Calculated lattice parameter a, maximum atomic spin moment and density of crystals of space group I-4m2 that contain nickel

For 8 crystals of space group I-4m2 that contain nickel, I calculated the lattice parameter a, maximum atomic spin moment and density with PBEsol as implemented in VASP. The results are collected in the following table. Note on the mean atomic mass: it follows from the formula and does not depend on the calculations.

| crystal | mean atomic mass (u) | a (Å) | max. spin moment of an atom (μB) | density (g/cm³) |
|---|---|---|---|---|
| CaCoNiAs2 | 61.51 | 3.99 | 0.640 | 6.4 |
| ZrCoNiSi2 | 53.00 | 3.71 | 0.353 | 6.6 |
| CaCoNiSn2 | 79.02 | 4.25 | 0.781 | 6.7 |
| CaCoNiSb2 | 80.24 | 4.28 | 0.531 | 6.8 |
| SmIn2FeNi | 98.91 | 4.23 | 5.410 | 8.1 |
| CaCoNiBi2 | 115.13 | 4.40 | 0.768 | 8.7 |
| MnNi2Pd | 69.69 | 3.64 | 3.315 | 9.6 |
| CoNi2Pt3Si3 | 93.98 | 3.93 | 0.191 | 11.0 |

- Of the crystals in the table, SmIn2FeNi has the largest maximum atomic spin moment (5.410 μB) and CoNi2Pt3Si3 the smallest (0.191 μB).
- For these crystals, knowing the mean atomic mass says little about the maximum atomic spin moment.
- Averaged over the 4 crystals that contain calcium, the maximum atomic spin moment is 0.680 μB. For the remaining crystals, the mean is 2.317 μB.
- For the series CaCoNiAs2 0.640 μB, CaCoNiSb2 0.531 μB, CaCoNiBi2 0.768 μB, in which a single element moves down its group, the maximum atomic spin moment rises at some steps and falls at others.